Crystals that contain oxygen: density, maximum atomic spin moment and mean nearest-neighbour distance

The following values of the density, maximum atomic spin moment and mean nearest-neighbour distance refer to 15 crystals that contain oxygen and were obtained from PBEsol calculations performed with the unnamed plane-wave code. The column giving the mean atomic mass follows from the formula and therefore carries no computational uncertainty.

```
crystal,structure,mean atomic mass (u),density (g/cm³),max. spin moment of an atom (μB),mean nearest-neighbour distance (Å)
ScVB2O6,R-3,21.4,3.78,1.5,1.5191
VO2,Pnma,27.6,4.41,0.8,1.8463
ErWO4,Cmmm,69.2,8.94,2.7,1.9869
Cd5NiO6,P31m,59.7,6.54,1.5,2.0595
CdCoO2,P4/nmm,50.8,7.53,2.4,2.0621
Ti3NbO8,Cmmm,30.4,5.39,0.2,2.0818
Cd5CuO6,P31m,60.1,6.57,0.6,2.0821
Gd2CuO4,I4/mmm,63.1,8.39,6.8,2.1158
Nd2CoO4,I4/mmm,58.8,7.79,2.7,2.1189
Nd2NiO4,I4/mmm,58.7,7.87,2.7,2.1229
Nd2CuO4,I4/mmm,59.4,7.76,2.8,2.1464
Ce2CuO4,I4/mmm,58.3,7.49,0.6,2.1695
NdCu2BiSe2O2,P4mm,83.8,8.33,2.9,2.3830
GdBi2ClO4,P4/mmm,84.3,8.44,6.8,2.3882
CeCu2BiSe2O2,P4mm,83.3,8.25,0.7,2.3970
```

The density and the maximum atomic spin moment tend to increase together: where the density is higher, the maximum atomic spin moment is mostly larger too. Cd5CuO6 and ScVB2O6 illustrate that the relation is not strict: Cd5CuO6 has the higher density of the two (6.57 g/cm³ against 3.78 g/cm³), yet the smaller maximum atomic spin moment (0.6 μB against 1.5 μB). For NdCu2BiSe2O2 and GdBi2ClO4 the density is nearly identical (8.33 g/cm³ and 8.44 g/cm³), while the maximum atomic spin moment differs noticeably (2.9 μB and 6.8 μB).